**The electron affinity and ionisation energy of sheets that contain indium from calculation**

This table holds calculated electron affinity and ionisation energy for 6 sheets that contain indium. The calculations used HSEsol and were run in VASP 6.6.1. I took the structures from an earlier relaxation with PBE+D3(BJ).

```
crystal                  form  electron affinity (eV)  ionisation energy (eV)
In2SeS               2 layers                     4.3                    6.34
InSe     parallel, Se over Se                     4.4                    6.26
In2S3      parallel, S over S                     5.8                    7.50
ScInS3           single layer                     5.7                    7.12
InS                  3 layers                     4.6                    6.52
GaInS2               2 layers                     4.4                    6.79
```

The largest electron affinity in the table belongs to In2S3 (5.8 eV), the smallest to In2SeS (4.3 eV). The electron affinity and the ionisation energy tend to move together in this set: crystals with a larger electron affinity usually have a higher ionisation energy. An exception to this is InSe. Its electron affinity (4.4 eV) is larger than that of In2SeS (4.3 eV), yet its ionisation energy (6.26 eV) is lower than the 6.34 eV of In2SeS.